For 6 point defects in crystals that contain vanadium, the table gives the defect formation energy, outward shift of the neighbours, maximum shift of a host atom and maximum gap near the Fermi level. These values come from calculations with r2SCAN, carried out in the unnamed plane-wave code.

| crystal | crystal structure | defect | defect formation energy (eV) | mean outward shift of neighbours (Å) | max. shift of a host atom (Å) | max. gap near the Fermi level (eV) |
|---|---|---|---|---|---|---|
| NbVO5 | Cm | Nb-on-V antisite, cell of 28 atoms | -1.4 | 0.10 | 0.2 | 2.102 |
| Ca2VO3 | C2/m | Ca vacancy, cell of 47 atoms | 3.2 | 0.15 | 0.2 | 1.532 |
| LuVO4 | I4_1/amd | V vacancy, cell of 35 atoms | 17.4 | 0.04 | 0.1 | 1.484 |
| CsVBr3 | P6_3/mmc | V vacancy, cell of 29 atoms | 1.6 | 0.27 | 0.4 | 1.234 |
| Mg2VO3 | Immm | O vacancy (site 2 of 2), cell of 47 atoms | 6.4 | -0.02 | 0.1 | 2.148 |
| VSeO4 | P2_1/c | Se vacancy, cell of 47 atoms | 0.9 | 0.13 | 0.3 | 0.981 |

On the whole, crystals with a larger maximum shift of a host atom have a smaller maximum gap near the Fermi level, though there are exceptions. The tendency does not always hold. For the Nb-on-V antisite in NbVO5 the maximum shift of a host atom is 0.2 Å, for the V vacancy in LuVO4 it is 0.1 Å. The maximum gap near the Fermi level of the Nb-on-V antisite in NbVO5 is 2.102 eV, which is larger than the 1.484 eV of the V vacancy in LuVO4. No crystal in the table exceeds the O vacancy in Mg2VO3 in maximum gap near the Fermi level, which reaches 2.148 eV there, and none falls below the Se vacancy in VSeO4, at 0.981 eV. We treat the defects as neutral, with energies for atoms exchanged with the pure elements.